This table collects 7 crystals of space group Pnnm that contain antimony. Their lattice parameter a and lattice parameter b were calculated with SIESTA 5.4.2 at the LDA level. The mean atomic mass column needs no calculation of its own, since the formula fixes it.

| crystal | mean atomic mass (u) | a (Å) | b (Å) |
|---|---|---|---|
| FeSb2 | 99.8 | 5.77 | 6.42 |
| WSb2 | 142.5 | 6.42 | 6.97 |
| MoSb2 | 113.2 | 6.25 | 6.90 |
| OsSb2 | 144.6 | 5.96 | 6.69 |
| CrSb2 | 98.5 | 5.99 | 6.73 |
| NiSb2 | 100.7 | 5.14 | 6.25 |
| RuSb2 | 114.9 | 5.97 | 6.67 |

Among the crystals in the table, WSb2 has the largest lattice parameter b at 6.97 Å, and NiSb2 has the smallest at 6.25 Å. As a rule of thumb for this set, the larger the lattice parameter a, the larger the lattice parameter b, with some exceptions. An example that goes the other way: the lattice parameter a of RuSb2 (5.97 Å) is larger than that of OsSb2 (5.96 Å), and still RuSb2 has a smaller lattice parameter b, 6.67 Å compared with 6.69 Å. Take CrSb2 6.73 Å, MoSb2 6.90 Å, WSb2 6.97 Å: a single element moves down its group from one entry to the next, and the lattice parameter b goes up every time.